## Calculated net spin moment per atom and formation energy of crystals that contain cobalt

The table lists the net spin moment per atom and formation energy of 15 crystals that contain cobalt, calculated with PBE in VASP 6.6.1.

| crystal | structure | net moment per atom (μB) | formation energy (eV/atom) |
|---|---|---|---|
| MnFe5Co | Cm | 2.10 | 0.029 |
| FeCo6Pt7 | P4/mmm | 1.22 | -0.105 |
| Mg2MnCo | P6_3cm | 1.04 | 0.174 |
| La6Co13Rh4 | Im-3m | 0.77 | -0.048 |
| MgCoO2 | R-3m | 0.75 | -1.664 |
| Y5GaFe2Co3 | Cmcm | 0.31 | -0.228 |
| MnCoAs2 | Pmn2_1 | 0.31 | -0.266 |
| V6CoNi6 | R-3m | 0.24 | -0.133 |
| CoIrW3Mo3 | R3 | 0.20 | 0.025 |
| Y5Co2Sb | I4/mcm | 0.00 | -0.427 |
| TaCoAs | Pnma | 0.00 | -0.414 |
| Sc2Ga10Co2Os | P4/mbm | 0.00 | -0.399 |
| Sc6Al16Co6Ni | Fm-3m | 0.00 | -0.570 |
| LaCoCuSn2 | P4/nmm | 0.00 | -0.424 |
| LaGaIn3Co | Cmcm | 0.00 | -0.300 |

- Averaged over the 3 crystals that contain iron, the net spin moment per atom is 1.21 μB, compared with 0.28 μB for the rest.
- A larger net spin moment per atom tends to go with a higher formation energy in this table.
- MgCoO2 departs from this tendency: its net spin moment per atom is larger than that of LaGaIn3Co (0.75 μB against 0.00 μB), yet its formation energy is lower (-1.664 eV/atom against -0.300 eV/atom).